## Status of the band gap, surface energy, density of states near the Fermi level and mean nearest-neighbour distance calculations for films that contain tellurium

Below are the band gap, surface energy, density of states near the Fermi level and mean nearest-neighbour distance for 10 films that contain tellurium. I obtained every value from PBEsol calculations run in GPAW 26.7.0.

```
crystal          crystal structure    film  band gap (eV)  surface energy (J/m²)  DOS within 0.2 eV of the Fermi level (states/eV per atom)  mean nearest-neighbour distance (Å)
PtTeSe(11-20)                 P3m1   7.8 Å           0.00                  1.003                                                      0.663                               2.5112
ZnCrTe2(11-20)                R-3m   3.9 Å           0.00                  0.476                                                      0.397                               2.5861
GaSnTe2(110)                P4/mmm  12.2 Å           0.00                  0.213                                                      0.441                               2.9329
TeSe(110)                   P4/mmm  11.6 Å           0.00                  0.196                                                      0.515                               2.8599
MnTe(110)                rock salt   9.9 Å           0.00                  0.644                                                      0.762                               2.7208
Tl2NiSnTe4(100)              I-42m   4.2 Å           0.00                  0.293                                                      0.878                               2.7451
SnTe2(001)                    Pa-3  11.2 Å           0.00                  0.178                                                      0.365                               2.8539
ReTe2(001)                    Pa-3   6.5 Å           0.00                  0.283                                                      0.535                               2.6776
RhTe2(001)                    Pa-3   6.4 Å           0.00                  0.651                                                      0.883                               2.6042
VNiTe4(010)                 P2_1/m   5.4 Å           0.00                  0.559                                                      0.420                               2.4691
```

Broadly, a crystal with a higher surface energy has a smaller mean nearest-neighbour distance in these results. The trend does not hold for GaSnTe2(110) and SnTe2(001). Although the surface energy of GaSnTe2(110) is higher (0.213 J/m² compared with 0.178 J/m²), its mean nearest-neighbour distance of 2.9329 Å is larger than the 2.8539 Å of SnTe2(001). I find the largest mean nearest-neighbour distance for GaSnTe2(110), at 2.9329 Å, and the smallest mean nearest-neighbour distance for VNiTe4(010), at 2.4691 Å.